Computed volume per atom and density of crystals that contain thallium

For 10 crystals that contain thallium, the volume per atom and density were computed at the PET-OMAD-S level with UPET 0.3.1. The values are given in the table. Values of the mean atomic mass were taken from the formula of each crystal rather than from the calculations.

```
crystal            structure  mean atomic mass (u)  volume per atom (Å³)  density (g/cm³)
LaMgTl                 P-62m                 122.5                 27.33              7.4
TaNbTl2S5O              Pmmm                  85.9                 20.74              6.9
La2Tl               P6_3/mmc                 160.7                 31.02              8.6
Tl2Ni3S2                R-3m                  92.7                 16.58              9.3
AlInTl2Se4             I-42m                 108.3                 26.26              6.8
CsTlP2S6                Imm2                  59.2                 26.88              3.7
Tl2BrCl                 Imma                 131.0                 33.45              6.5
TlHgBr3     cubic perovskite                 128.9                 32.50              6.6
TlPI4                   Cmmm                 123.8                 38.87              5.3
LaTl               CsCl type                 171.6                 29.79              9.6
```

The largest volume per atom in the table was found for TlPI4, at 38.87 Å³, and the smallest for Tl2Ni3S2, at 16.58 Å³. The volume per atom tended to rise with the mean atomic mass.

The comparison of LaTl with TlPI4 ran counter to this: a mean atomic mass of 171.6 u against 123.8 u came with a volume per atom of 29.79 Å³ against 38.87 Å³, so the volume per atom of LaTl was smaller. A second deviation was observed for Tl2Ni3S2, whose mean atomic mass of 92.7 u exceeded the 59.2 u of CsTlP2S6, and whose volume per atom of 16.58 Å³ was nonetheless smaller than that of CsTlP2S6 (26.88 Å³). The volume per atom of LaMgTl (27.33 Å³) and that of TlPI4 (38.87 Å³) differed clearly, although their mean atomic mass was nearly the same, at 122.5 u and 123.8 u.